Each row gives band gap and effective hole mass for one of 7 crystals that contain titanium. The numbers were calculated with r2SCAN, using GPAW.

```
crystal             band gap (eV)  hole mass (mₑ)
BaLaTiAlO6 (F-43m)            3.3           1.051
HfTi7O16 (P1)                 2.8           1.593
TiAl2PbO6 (R32)               1.0           1.659
MgTiO3 (Cm)                   3.0           1.678
TiSiO4 (Pmmm)                 1.7           2.005
ZrTi3O8 (Immm)                2.4           2.182
HfTiO4 (C2/m)                 3.7           3.339
```

The band gap ranges from 1.0 eV for TiAl2PbO6 to 3.7 eV for HfTiO4. Sorting by effective hole mass does not bring any clear order into the band gap. TiAl2PbO6 has an effective hole mass of 1.659 mₑ and MgTiO3 one of 1.678 mₑ. Their band gap values, 1.0 eV and 3.0 eV, lie well apart.